Calculated band gaps for 6 crystals of 5 elements. Method revTPSS, program VASP 6.6.1. Geometry from a prior relaxation with PBEsol. The mean atomic mass column comes from the formula, not from the calculations.

| crystal | structure | mean atomic mass (u) | band gap (eV) |
|---|---|---|---|
| CaMgSiCO6 | R3 | 20.05 | 4.28 |
| NaLaTaAlO6 | F-43m | 46.58 | 3.42 |
| BaSrTiSnO6 | P4mm | 48.75 | 2.01 |
| SrTiSnPbO6 | P4mm | 55.74 | 1.89 |
| Al5CoCuIrRu2 | Pm | 65.17 | 0.00 |
| ZrHfPdPtSi2 | Pmc2_1 | 104.56 | 0.00 |

Crystals with a higher mean atomic mass mostly have a smaller band gap.